For 12 point defects in crystals that contain titanium, the substitution energy and distance to the site's neighbours were calculated with PET-OMAD-S. The calculations were performed with UPET 0.3.1, and the results are collected in the table.

| crystal | crystal structure | defect | substitution energy (eV) | mean distance to neighbours (Å) |
|---|---|---|---|---|
| Ti2GaC | P6_3/mmc | Si-doped, cell of 32 atoms | -0.3 | 2.90 |
| TiCo2NiSi5 | Imm2 | W-doped, cell of 36 atoms | 1.3 | 2.57 |
| TiIrO4 | Cmmm | Al-doped, cell of 24 atoms | -5.7 | 1.92 |
| Ti3Co3SiGe2 | P-6 | Pb-doped, cell of 27 atoms | 2.4 | 2.65 |
| ZrTiTe2N | – | Sb-doped, sheet, cell of 35 atoms | 4.6 | 2.83 |
| TiPt3 | P6_3/mmc | Pd-doped, cell of 32 atoms | 0.2 | 2.75 |
| ZrTi3Si4 | Pm | Nb-doped, cell of 32 atoms | 0.3 | 2.63 |
| TiSeS | – | As-doped, sheet, cell of 36 atoms | 2.0 | 2.51 |
| TiCoNiSi3 | R3m | V-doped, −1% biaxial strain in the (0001) plane, cell of 24 atoms | 0.4 | 2.56 |
| TiNb3Al2C2 | P3m1 | B-doped, cell of 32 atoms | 0.4 | 2.19 |
| HfTi3Si8 | Amm2 | As-doped, cell of 36 atoms | 0.5 | 2.54 |
| Hf3TiN4 | R-3m | C-doped, cell of 32 atoms | 1.5 | 2.23 |

Within this set, the substitution energies and distances to the site's neighbours show no evident correlation.

Only neutral defects were considered, with energies referenced to the pure elements as the source and sink of atoms.